The table lists the densities of 9 crystals of two elements, calculated with vdW-DF in VASP. The formula alone determines the mean atomic mass given in the table.

```
crystal    structure  mean atomic mass (u)  density (g/cm³)
NbIr          P4/mmm                   143            14.29
BAs      zinc blende                    43             4.92
GaAs     zinc blende                    72             4.81
GaAs        wurtzite                    72             4.81
TiC          WC type                    30             4.46
Mg3Sb2         P-3m1                    63             3.82
BN       zinc blende                    12             3.40
SiC           P6_3mc                    20             3.11
BN               R3m                    12             2.15
```

The highest density in the table belongs to NbIr (14.29 g/cm³), the lowest to BN (R3m) (2.15 g/cm³). Crystals with a higher mean atomic mass mostly have a higher density as well. The tendency fails for GaAs (zinc blende) and BAs. Although GaAs (zinc blende) has the higher mean atomic mass (72 u against 43 u), its density is lower (4.81 g/cm³ against 4.92 g/cm³). Mean atomic mass in u, divided by volume per atom in Å³, times 1.6605: this is the density in g/cm³.